This table gives calculated values of the mean nearest-neighbour distance and median optical transition energy for 9 crystals of space group Pm. The calculations used PBEsol and were carried out in VASP. Unlike the other quantities, the mean atomic mass is determined by the formula alone and was not calculated.

| crystal | mean atomic mass (u) | mean nearest-neighbour distance (Å) | median optical transition energy (eV) |
|---|---|---|---|
| Ge4Te3Se | 94 | 2.739 | 1.41 |
| AlGa4In3P8 | 56 | 2.395 | 4.12 |
| Mg3ZnSe2S2 | 45 | 2.413 | 6.08 |
| AlGa4In3N8 | 48 | 1.964 | 6.11 |
| Si3Sn3N8 | 39 | 1.818 | 7.32 |
| ZnGa2In2CdO8 | 48 | 2.007 | 7.35 |
| LaLu4Y3O12 | 65 | 2.195 | 8.27 |
| MgZnGa2In2O8 | 42 | 1.986 | 8.29 |
| Si5SnN8 | 27 | 1.753 | 8.80 |

The median optical transition energy ranges from 1.41 eV for Ge4Te3Se to 8.80 eV for Si5SnN8. The table shows a tendency for the median optical transition energy to decrease as the mean nearest-neighbour distance increases, such that crystals with a larger mean nearest-neighbour distance mostly have a lower median optical transition energy. A counterexample is provided by LaLu4Y3O12 and AlGa4In3N8. With a mean nearest-neighbour distance of 2.195 Å, LaLu4Y3O12 exceeds the 1.964 Å of AlGa4In3N8 in this respect, yet its median optical transition energy is higher: 8.27 eV, as opposed to 6.11 eV for AlGa4In3N8. On average, the median optical transition energy is 7.97 eV for the 3 crystals that contain oxygen and 5.64 eV for the others.